### Calculated work function and density of states near the Fermi level of films that contain nickel

Calculations with r2SCAN+rVV10 in VASP supplied the work function and density of states near the Fermi level shown below for 14 films that contain nickel. Before these calculations, the structures were relaxed with r2SCAN.

```json
[
  {"crystal": "Ti2Ni2SiGe(010)", "crystal structure": "P2_1/m", "film": "7.3 Å", "work function (eV)": 4.56, "DOS within 0.2 eV of the Fermi level (states/eV per atom)": 0.90},
  {"crystal": "Ni3S2(0001)", "crystal structure": "R32", "film": "9.3 Å", "work function (eV)": 5.41, "DOS within 0.2 eV of the Fermi level (states/eV per atom)": 0.81},
  {"crystal": "TiAl2CoNi2(010)", "crystal structure": "Amm2", "film": "8.1 Å", "work function (eV)": 4.67, "DOS within 0.2 eV of the Fermi level (states/eV per atom)": 0.72},
  {"crystal": "NbNi3(100)", "crystal structure": "Pmmn", "film": "8.4 Å", "work function (eV)": 4.85, "DOS within 0.2 eV of the Fermi level (states/eV per atom)": 0.72},
  {"crystal": "HfCoNiSi2(100)", "crystal structure": "P4/nmm", "film": "7.4 Å", "work function (eV)": 4.70, "DOS within 0.2 eV of the Fermi level (states/eV per atom)": 0.70},
  {"crystal": "CoNiSi2(010)", "crystal structure": "Pmc2_1", "film": "5.8 Å", "work function (eV)": 4.36, "DOS within 0.2 eV of the Fermi level (states/eV per atom)": 0.70},
  {"crystal": "TiAlNi2(110)", "crystal structure": "Heusler", "film": "8.2 Å", "work function (eV)": 4.36, "DOS within 0.2 eV of the Fermi level (states/eV per atom)": 0.66},
  {"crystal": "NiCu2Ag(100)", "crystal structure": "I-4m2", "film": "7.4 Å", "work function (eV)": 4.63, "DOS within 0.2 eV of the Fermi level (states/eV per atom)": 0.56},
  {"crystal": "AlNi(100)", "crystal structure": "C2/m", "film": "21.4 Å", "work function (eV)": 4.61, "DOS within 0.2 eV of the Fermi level (states/eV per atom)": 0.54},
  {"crystal": "HfNiGe2(100)", "crystal structure": "Pmn2_1", "film": "7.8 Å", "work function (eV)": 4.33, "DOS within 0.2 eV of the Fermi level (states/eV per atom)": 0.52},
  {"crystal": "MgGaNi2(110)", "crystal structure": "Heusler", "film": "8.3 Å", "work function (eV)": 4.38, "DOS within 0.2 eV of the Fermi level (states/eV per atom)": 0.48},
  {"crystal": "Li2InNi(110)", "crystal structure": "F-43m", "film": "10.8 Å", "work function (eV)": 3.89, "DOS within 0.2 eV of the Fermi level (states/eV per atom)": 0.45},
  {"crystal": "NiPtSi2(100)", "crystal structure": "Pmn2_1", "film": "7.0 Å", "work function (eV)": 4.99, "DOS within 0.2 eV of the Fermi level (states/eV per atom)": 0.40},
  {"crystal": "Al3NiPt(11-20)", "crystal structure": "P3m1", "film": "6.2 Å", "work function (eV)": 4.78, "DOS within 0.2 eV of the Fermi level (states/eV per atom)": 0.36}
]
```

The values give no sign of a systematic link between the work function and the density of states near the Fermi level. No crystal in the table exceeds the density of states near the Fermi level of Ti2Ni2SiGe(010), which is 0.90 states/eV per atom, and none falls below that of Al3NiPt(11-20), which is 0.36 states/eV per atom. Although the work function of CoNiSi2(010) (4.36 eV) is close to that of MgGaNi2(110) (4.38 eV), the density of states near the Fermi level is 0.70 states/eV per atom for the one and 0.48 states/eV per atom for the other.